## Minimum optical phonon frequency, elastic constant C12 and density for crystals of space group F-43m

Below are 9 crystals of space group F-43m with their minimum optical phonon frequency, elastic constant C12 and density. Each value was computed in MACE at the MACE-MPA-0 level.

```
crystal      min. optical phonon at Γ (cm⁻¹)  C12 (GPa)  density (g/cm³)
CsKMnH6                               −168.4         20              2.4
Mg4GaRe                               −144.2         47              5.3
NaLiMn4S8                              107.3         49              3.3
Ta4FeTe4Se4                             56.1         52              8.2
NiPdRh4S8                               78.0         81              5.8
FeCoCuPb                                94.9        128             10.9
Ni2AuSn                                 99.3        152             11.8
ZnCdNi4O8                             −135.1        172              5.9
AlCoCuIr                               151.8        174             11.1
```

Top of the range in density: Ni2AuSn, 11.8 g/cm³. Bottom: CsKMnH6, 2.4 g/cm³. A higher elastic constant C12 usually goes with a higher density in this table. Compare ZnCdNi4O8 and FeCoCuPb. ZnCdNi4O8 has the higher elastic constant C12, 172 GPa against 128 GPa. Its density, 5.9 g/cm³, is still lower than the 10.9 g/cm³ of FeCoCuPb. ZnCdNi4O8 and AlCoCuIr nearly match in elastic constant C12 (172 GPa, 174 GPa). In density they are well apart (5.9 g/cm³, 11.1 g/cm³). Where a frequency below is negative, it is imaginary. In that case the structure does not hold in this form. Calculations of this kind do not show whether all of these crystals can be made. Some of them exist only on paper.